Calculated density and volume per atom for crystals that contain nitrogen

For 16 crystals that contain nitrogen I give here the density and volume per atom. The values come from my own calculations with MACE-MPA-0, run in MACE. The column of mean atomic mass needs no calculation, since the formula fixes it.

| crystal | structure | density (g/cm³) | mean atomic mass (u) | volume per atom (Å³) |
|---|---|---|---|---|
| Cs2Zn3SN2 | P6/mmm | 3.646 | 65.3 | 29.72 |
| MgTiN2 | P3m1 | 3.741 | 25.0 | 11.12 |
| YAl2GaN4 | Pm | 4.396 | 33.6 | 12.68 |
| Y3AlN4 | P-43m | 4.434 | 43.7 | 16.37 |
| YScAlInN4 | Pm | 5.497 | 41.5 | 12.52 |
| ScGa3In2N6 | P31m | 5.796 | 47.3 | 13.56 |
| GaInN2 | Pmc2_1 | 6.425 | 53.1 | 13.73 |
| Lu2YAlN | P4/mmm | 7.726 | 96.0 | 20.63 |
| Nb2CN | P4/mmm | 7.899 | 53.0 | 11.13 |
| HfTi2CN2 | P-3m1 | 8.269 | 52.4 | 10.52 |
| Hf2Ti3N5 | I4/mmm | 8.963 | 57.1 | 10.57 |
| TaNb5N6 | C2/m | 9.254 | 60.8 | 10.91 |
| Ta3Nb4VC6N2 | Cm | 9.775 | 66.6 | 11.31 |
| TaCrN2 | Pmm2 | 11.179 | 65.2 | 9.69 |
| Hf5C4N | R-3m | 12.815 | 95.5 | 12.37 |
| Ta6AsCN4 | Pm | 13.320 | 102.4 | 12.76 |

On the whole, the density is higher where the mean atomic mass is higher. Cs2Zn3SN2 has a higher mean atomic mass than HfTi2CN2 (65.3 u against 52.4 u), yet its density is lower: 3.646 g/cm³ against 8.269 g/cm³. I attribute the lower density of Cs2Zn3SN2 entirely to volume. Its atoms take up 29.72 Å³ each, while those of HfTi2CN2 take up 10.52 Å³, so Cs2Zn3SN2 is less dense despite its heavier atoms. Likewise, Lu2YAlN runs against the tendency when set beside TaNb5N6: its mean atomic mass is higher (96.0 u against 60.8 u), while its density is lower (7.726 g/cm³ against 9.254 g/cm³). Lu2YAlN has heavier atoms than TaNb5N6 and is still less dense. The reason is the volume per atom, 20.63 Å³ for Lu2YAlN against 10.91 Å³ for TaNb5N6. Averaged over the 4 crystals that contain tantalum, the density comes to 10.882 g/cm³, against 6.634 g/cm³ for the rest. These calculations say nothing about whether each crystal can be made. Some of them exist only on paper.